## The Poisson's ratio, shear modulus and mean nearest-neighbour distance of crystals of three elements

Using MACE with MACE-MPA-0, the Poisson's ratio, shear modulus and mean nearest-neighbour distance were computed for 8 crystals of three elements. The table below summarises the results.

```
crystal,structure,Poisson's ratio,shear modulus (GPa),mean nearest-neighbour distance (Å)
ZrV2N3,C2/m,0.3169,85.99,2.028
Mn2FeCo5,I4/mmm,0.3149,73.49,2.469
ScNi2Pt3,Cmmm,0.3458,60.03,2.585
MgBi2O6,Cmmm,0.3051,51.14,2.119
MgScAu6,P-6m2,0.3754,30.06,2.934
Pb5SeS4,C2/m,0.2872,24.00,3.011
ScPtSn2,P4/mmm,0.3935,20.58,3.030
LaY3Cl12,P-6,0.2890,11.96,2.798
```

Of the crystals in the table, ScPtSn2 had the highest Poisson's ratio, at 0.3935, and Pb5SeS4 the lowest, at 0.2872. The mean nearest-neighbour distance and the Poisson's ratio did not appear to be related in any clear way for these crystals.